Using VASP 6.6.1 with G0W0@PBE, we computed the minimum direct gaps of 9 crystals that contain sulfur. The results are listed in the table. All crystals had first been relaxed with LDA, and these structures were then used for the calculations. Unlike the other columns, the mean atomic mass did not come from the calculations, since it follows from the formula alone. Calculations like these said nothing about whether the crystals can all be made. Some of them have never been more than paper structures.

| crystal | structure | minimum direct gap (eV) | mean atomic mass (u) |
|---|---|---|---|
| Zn3CdSe3S | R3m | 2.178 | 72.19 |
| ZnCdSeS | P3m1 | 1.686 | 72.21 |
| Sc2SeS2 | I-4m2 | 1.651 | 46.60 |
| SiS2 | I-42d | 4.084 | 30.74 |
| Be3CdSe3S | R3m | 3.596 | 51.05 |
| Sc2CS | R3m | 1.278 | 33.50 |
| K2PtSeS | Pmmm | 3.079 | 76.86 |
| AlGa2InS6 | R3 | 2.273 | 47.36 |
| FeAsS | P2_1/c | 1.167 | 54.28 |

The largest minimum direct gap in the table was found for SiS2, at 4.084 eV, while the smallest minimum direct gap was that of FeAsS, at 1.167 eV. Sorting the crystals by mean atomic mass did not bring them into any recognisable order of minimum direct gap.